The following table contains the calculated maximum shift of a host atom, outward shift of the neighbours and defect formation energy for 9 germanium vacancies. All values were obtained with PET-OMAD-S in UPET.

| crystal | crystal structure | defect | max. shift of a host atom (Å) | mean outward shift of neighbours (Å) | defect formation energy (eV) |
|---|---|---|---|---|---|
| W3Si4Ge2 | Fmm2 | Ge vacancy, cell of 26 atoms | 0.179 | −0.018 | 1.722 |
| SiGe | P3m1 | Ge vacancy (next to 4 Ge), cell of 53 atoms | 0.502 | −0.442 | 1.981 |
| Si2GeC | Pm | Ge vacancy (site 2 of 2), cell of 31 atoms | 0.545 | 0.295 | 2.962 |
| Si4GeC3 | Pmm2 | Ge vacancy, cell of 31 atoms | 0.396 | −0.222 | 0.224 |
| AlGeAsSe | P4/mmm | Ge vacancy, cell of 31 atoms | 0.142 | 0.010 | 0.109 |
| Si6GeSn | Pm | Ge vacancy, cell of 31 atoms | 1.271 | −0.443 | 1.817 |
| Si3GeSnC3 | P3m1 | Ge vacancy, cell of 31 atoms | 0.444 | −0.400 | −0.769 |
| SiGe2C | P3m1 | Ge vacancy (next to 1 C), cell of 31 atoms | 0.540 | 0.097 | 0.107 |
| Ge2Sn3C | P3m1 | Ge vacancy (site 2 of 2), cell of 23 atoms | 0.438 | −0.377 | 0.773 |

No clear relation between the maximum shift of a host atom and the outward shift of the neighbours was found in this table. For the 3 crystals that contain tin, the outward shift of the neighbours averaged −0.407 Å. The other crystals averaged −0.047 Å. All defects were neutral, and their energies refer to atoms exchanged with the pure elements.